For 14 crystals that contain cadmium, the band gap and mean nearest-neighbour distance given below were calculated with r2SCAN, using the unnamed plane-wave code.

```
crystal        structure  band gap (eV)  mean nearest-neighbour distance (Å)
ZnCd2Te3            P3m1            1.2                                2.743
Zn5CdO6              R32            1.1                                1.988
ZnCd5Se6            P3m1            1.1                                2.603
CdPbSe2             R-3m            0.6                                2.937
KCdCO3F            P-6m2            2.7                                1.757
YNbCd2O6           Fm-3m            0.0                                2.173
ZnCd2TeSe2            Cm            1.1                                2.594
MgCd3Co2O6          P31m            0.0                                2.014
Mg5CdSe6              Cm            2.8                                2.579
CdTe              P3_121            0.6                                2.869
Mg5CdS6               Cm            3.5                                2.455
Mg2Cd       antifluorite            0.0                                2.902
CdHgSeS             P3m1            0.3                                2.590
TiCdCo6C2         P4/mmm            0.0                                2.020
```

CdPbSe2 has the largest mean nearest-neighbour distance in the table, 2.937 Å. The smallest value, 1.757 Å, belongs to KCdCO3F. In this table the mean nearest-neighbour distance and the band gap show no clear relation. ZnCd5Se6 and Mg5CdSe6 have nearly the same mean nearest-neighbour distance (2.603 Å and 2.579 Å) but clearly different values of band gap (1.1 eV and 2.8 eV). Some of the crystals considered exist only on paper, and calculations of this type do not show whether all of them can be produced.